Values of Poisson's ratio and formation energy for 16 crystals that contain titanium follow. They were calculated with PBE+D3(BJ) in the unnamed plane-wave code.

| crystal | Poisson's ratio | formation energy (eV/atom) |
|---|---|---|
| TiS2 (CdI2 type) | 0.1923 | -1.431 |
| Ti3SeS5 (P3m1) | 0.1966 | -1.381 |
| Ti2SeS3 (P3m1) | 0.1969 | -1.356 |
| HfTiS4 (P-3m1) | 0.2004 | -1.536 |
| Ti4BrN4Cl3 (Fmm2) | 0.2029 | -1.591 |
| TiPtS4 (P-3m1) | 0.2043 | -0.932 |
| TiSe2 (CdI2 type) | 0.2137 | -1.125 |
| TiTeSe (P3m1) | 0.2215 | -0.922 |
| Zr2TiSnN4Cl4 (Fmm2) | 0.2242 | -1.359 |
| TiTaSe4 (P-6m2) | 0.2245 | -0.913 |
| TiSnS4 (P-3m1) | 0.2316 | -0.948 |
| TiPtSe2S2 (Pm) | 0.2402 | -0.801 |
| TiSiS4 (P-4m2) | 0.2653 | -0.888 |
| TiNbS4 (P-6m2) | 0.3271 | -1.226 |
| TiTeS (P6_3mc) | 0.3376 | -0.966 |
| Ti4Te3Se3S2 (P3m1) | 0.3728 | -0.918 |

Crystals with a higher Poisson's ratio mostly have a higher formation energy. Compared with TiTeSe, TiNbS4 has the higher Poisson's ratio (0.3271 against 0.2215), yet its formation energy of -1.226 eV/atom is lower than the -0.922 eV/atom of TiTeSe. The formation energy ranges from -1.591 eV/atom for Ti4BrN4Cl3 to -0.801 eV/atom for TiPtSe2S2.